I've put the density and mean nearest-neighbour distance of 18 crystals that contain gold into the table below. The figures come from PBEsol calculations run in VASP 6.6.1. Just to be clear, the mean atomic masses are not computed results but are simply derived from the formulae.

\begin{tabular}{lrrrr}
\hline
crystal & structure & density (g/cm³) & mean atomic mass (u) & mean nearest-neighbour distance (Å) \\
\hline
In4Au & C2/m & 9.0 & 131.2 & 2.93 \\
InAu4Sb & F-43m & 14.2 & 170.7 & 2.92 \\
SmAuSn & P6\_3mc & 10.8 & 155.3 & 2.90 \\
Au5As & R32 & 17.0 & 176.6 & 2.88 \\
In2Ag9Au & Cmmm & 11.1 & 116.5 & 2.87 \\
AgAu2 & P-3m1 & 16.5 & 167.3 & 2.86 \\
In2Au3Sb & C2/m & 12.4 & 157.1 & 2.84 \\
Ag3AuSn4 & Cmce & 9.2 & 124.4 & 2.81 \\
InAuPd2Sn2 & P-3m1 & 10.9 & 127.0 & 2.79 \\
MgZn2Au3 & P-3m1 & 12.9 & 124.3 & 2.67 \\
AlGaAuSb3 & Imm2 & 6.4 & 109.8 & 2.65 \\
CoCuAu2Sn4 & P2/m & 10.5 & 123.9 & 2.62 \\
CoAuSn2 & P3m1 & 10.7 & 123.3 & 2.58 \\
Zn6Ni5Au & Pmmm & 10.1 & 73.6 & 2.51 \\
NaLa3Au2O6 & C2/m & 6.7 & 77.5 & 2.12 \\
AuAsO2 & R-3m & 8.9 & 76.0 & 2.07 \\
Al2Au2C3 & R3m & 8.7 & 69.1 & 2.01 \\
AgAuRe2O8 & I-4 & 8.3 & 67.1 & 1.87 \\
\hline
\end{tabular}

The density ranges from 6.4 g/cm³ for AlGaAuSb3 up to 17.0 g/cm³ for Au5As. If you compare two crystals, the one with the higher mean atomic mass usually has the higher density as well. The trend breaks down for In4Au and In2Ag9Au. Although In4Au has the higher mean atomic mass of the two (131.2 u and 116.5 u), its density is lower than that of In2Ag9Au (9.0 g/cm³ and 11.1 g/cm³). The lower density of In4Au despite its heavier atoms comes down to volume. Each atom occupies 24.084 Å³, while in In2Ag9Au the figure is 17.393 Å³. Comparing SmAuSn with MgZn2Au3 turns up another exception. The mean atomic mass of SmAuSn is higher at 155.3 u, against 124.3 u for MgZn2Au3, whereas its density is lower, at 10.8 g/cm³ against 12.9 g/cm³. The heavier atoms in SmAuSn are outweighed by the room they take up. The volume per atom is 23.991 Å³, against 15.980 Å³ for MgZn2Au3, which is why SmAuSn ends up the less dense. Split the table into the 3 crystals that contain oxygen and the rest, and the mean density is 8.0 g/cm³ in the first group and 11.4 g/cm³ in the second.